### Calculated minimum direct gap, density and mean nearest-neighbour distance for crystals of space group P-3m1

The table holds calculated minimum direct gap, density and mean nearest-neighbour distance. It covers 12 crystals of space group P-3m1. The calculations used rev-vdW-DF2 in Quantum ESPRESSO. The mean atomic mass is not a calculated result. It follows from the formula.

```
crystal    minimum direct gap (eV)  density (g/cm³)  mean atomic mass (u)  mean nearest-neighbour distance (Å)
BeS                           4.69            2.172                    21                                 2.09
BeSe                          4.11            3.966                    44                                 2.23
SiP                           1.87            2.387                    30                                 2.28
Y2Ge2O5                       0.94            5.041                    45                                 2.29
BeTe                          2.60            4.842                    68                                 2.46
HfSnS4                        1.55            5.182                    71                                 2.57
In2SeS                        0.42            4.985                    85                                 2.61
WTeSe                         1.30            9.372                   130                                 2.62
WMoTe3Se                      0.88            8.440                   124                                 2.68
Sb2S3                         0.40            4.528                    68                                 2.73
Ca2Bi2Se5                     0.79            5.931                    99                                 2.91
Sb2Te3                        0.20            6.170                   125                                 3.05
```

The mean nearest-neighbour distance and the minimum direct gap tend to move in opposite directions. A larger mean nearest-neighbour distance usually comes with a smaller minimum direct gap. Not every pair fits. For HfSnS4 the mean nearest-neighbour distance is 2.57 Å and the minimum direct gap is 1.55 eV. For Y2Ge2O5 they are 2.29 Å and 0.94 eV. The minimum direct gap of HfSnS4 is larger, although its mean nearest-neighbour distance is larger.